For 6 crystals that contain aluminium we compute the band gap, effective electron mass and formation energy with PBEsol, using GPAW, and collect the results in the table below. The formula of each crystal fixes its mean atomic mass, so this column is not a computed result.

| crystal | structure | band gap (eV) | electron mass (mₑ) | mean atomic mass (u) | formation energy (eV/atom) |
|---|---|---|---|---|---|
| AlBN2 | Pmc2_1 | 3.93 | 0.690 | 16.45 | -1.1439 |
| Lu2YAlO6 | I4/m | 2.90 | 0.352 | 56.18 | -3.1566 |
| AlHgNO | Pmma | 1.91 | 0.582 | 64.39 | -1.0622 |
| Al3GaIn4As8 | I-4m2 | 0.38 | 0.035 | 75.58 | -0.2899 |
| Al2Ga3Sb3As2 | Cm | 0.36 | 0.042 | 77.83 | -0.2056 |
| Al2Ga2BiAs3 | Fmm2 | 0.31 | 0.028 | 78.39 | -0.2291 |

The band gap spans a range from 0.31 eV for Al2Ga2BiAs3 to 3.93 eV for AlBN2. Each step up in the mean atomic mass is a step down in the band gap, so the two orders are mirror images. For the 3 crystals that contain gallium, the band gap averages 0.35 eV. The remaining crystals average 2.91 eV.